**Band gap and electron affinity of single layers**

Listed are 17 single layers. For each, band gap and electron affinity were calculated with HSEsol, using VASP. The calculations use structures previously relaxed with PBE.

<table>
<tr><th>crystal</th><th>band gap (eV)</th><th>electron affinity (eV)</th></tr>
<tr><td>MnBiSbTe4</td><td>1.039</td><td>4.052</td></tr>
<tr><td>LaBiSeSO</td><td>1.258</td><td>4.356</td></tr>
<tr><td>CrS2</td><td>1.413</td><td>4.944</td></tr>
<tr><td>Bi2S3</td><td>1.630</td><td>5.346</td></tr>
<tr><td>PbS</td><td>1.950</td><td>2.796</td></tr>
<tr><td>WMo3S8</td><td>2.173</td><td>4.165</td></tr>
<tr><td>W3MoS8</td><td>2.240</td><td>3.978</td></tr>
<tr><td>Pb4SO3</td><td>2.386</td><td>2.449</td></tr>
<tr><td>As2Se3</td><td>2.564</td><td>3.550</td></tr>
<tr><td>As2Se2S</td><td>2.714</td><td>3.513</td></tr>
<tr><td>Al4Ga2Se3S3</td><td>2.810</td><td>3.765</td></tr>
<tr><td>As2S3</td><td>3.216</td><td>3.457</td></tr>
<tr><td>PbBr2</td><td>3.531</td><td>4.235</td></tr>
<tr><td>AlN</td><td>4.041</td><td>2.159</td></tr>
<tr><td>Al3BN4</td><td>4.092</td><td>2.122</td></tr>
<tr><td>AlBN2</td><td>4.606</td><td>1.690</td></tr>
<tr><td>AlB3N4</td><td>5.191</td><td>1.268</td></tr>
</table>

The data show a general tendency for electron affinity to fall as band gap rises. PbBr2 and PbS do not follow this tendency. The band gap of PbBr2 is larger (3.531 eV vs. 1.950 eV), yet its electron affinity is larger than that of PbS (4.235 eV vs. 2.796 eV). The largest value of electron affinity belongs to Bi2S3 (5.346 eV), the smallest to AlB3N4 (1.268 eV).